# Point defects in crystals that contain carbon: change in volume per atom and distance to the site's neighbours

The table lists the change in volume per atom and distance to the site's neighbours of 19 point defects in crystals that contain carbon, which we calculate with MACE-MPA-0 in MACE.

```
crystal	crystal structure	defect	change in volume (%)	mean distance to neighbours (Å)
NbSi6C7	R3m	4.17% P	-0.674	1.83
TiNb2C3	P-3m1	8.33% N	-0.374	2.27
HfSi7C8	Pm	3.12% N	-0.344	1.97
Ta2CN	Pmma	H-doped, cell of 32 atoms	0.105	2.27
HfTaNb2C4	Cmmm	6.25% O	0.152	2.35
Ti2AlC	P6_3/mmc	5.56% Sn	0.385	3.01
TiC	rock salt	Nb-doped, cell of 54 atoms	0.489	2.20
CdCO3	R-3c	25% B	0.567	1.37
LuNi2B2C	I4/mmm	10% Cu	0.611	2.14
Ga2CS	P3m1	5.56% Cd, +2% biaxial strain in the (0001) plane	0.876	2.32
Nb2AlC	P6_3/mmc	Hf-doped, cell of 32 atoms	0.920	2.23
AgCSN	Pnnm	12.5% Se	1.145	1.82
Nb2SnC	P6_3/mmc	P-doped, cell of 32 atoms	1.696	2.37
Al6C3N2	R-3m	Sn-doped, cell of 44 atoms	1.790	2.14
SiGe3C4	P-43m	In-doped, cell of 32 atoms	2.045	2.17
HfSiC2	R3m	14.3% In	2.788	2.42
Ti2CN	R-3m	25% P	7.113	2.30
CuCSN	R3m	25% Cd	7.850	2.14
Si2C	P-3m1	As-doped, cell of 24 atoms	8.599	2.30
```

In this table, the change in volume per atom and the distance to the site's neighbours show no clear relation. As-doped Si2C shows the largest change in volume per atom in the table (8.599 %), while NbSi6C7 with 4.17% P shows the smallest (−0.674 %).